The table below holds change in volume per atom, distance to the site's neighbours and substitution energy for 12 point defects in crystals that contain silver. All values were calculated with PET-OMAD-S using UPET.

| crystal | crystal structure | defect | change in volume (%) | mean distance to neighbours (Å) | substitution energy (eV) |
|---|---|---|---|---|---|
| Mg2Ag2CO | R3m | P-doped, −0.8% biaxial strain in the (0001) plane, cell of 24 atoms | 2.2 | 2.460 | -2.3 |
| Mg2Cd3Ag3 | P-6m2 | Au-doped, cell of 24 atoms | -1.0 | 2.924 | -0.6 |
| Ta2Ag2Te3S3 | Amm2 | Cd-doped, cell of 30 atoms | 0.7 | 2.622 | -0.2 |
| Ag3AsSe4 | I-42m | Hg-doped, cell of 32 atoms | 1.1 | 2.661 | -0.2 |
| Ag3AuPb3Sb | Pmm2 | Bi-doped, cell of 32 atoms | 0.3 | 3.469 | -0.1 |
| LaZnAgAs2 | P3m1 | Au-doped, cell of 30 atoms | 0.1 | 2.627 | 0.0 |
| Ag2GeS3 | Cmc2_1 | Br-doped, cell of 48 atoms | 1.2 | 2.414 | 0.1 |
| Al5Ag | C2/m | Zn-doped, cell of 36 atoms | -0.3 | 2.829 | 0.2 |
| Ag2CO3 | P2_1/m | Ge-doped, cell of 36 atoms | 2.6 | 1.734 | 0.3 |
| In2Ag9Sn | P2/m | Cu-doped, cell of 24 atoms | -1.3 | 2.892 | 0.3 |
| AlGaAg2Te4 | I-4 | Ge-doped, cell of 32 atoms | 0.6 | 2.705 | 1.4 |
| SrAlAg2Sb | I4mm | Na-doped, cell of 25 atoms | -0.7 | 3.529 | 1.8 |

In most rows a larger change in volume per atom goes with a smaller distance to the site's neighbours. Exception: Bi-doped Ag3AuPb3Sb has the larger change in volume per atom (0.3 % vs -0.3 % for Zn-doped Al5Ag), but its distance to the site's neighbours is larger (3.469 Å vs 2.829 Å). Na-doped SrAlAg2Sb has the largest distance to the site's neighbours in the table, 3.529 Å. Ge-doped Ag2CO3 has the smallest, 1.734 Å. Energies are for neutral defects, with atoms taken from or returned to the pure elements.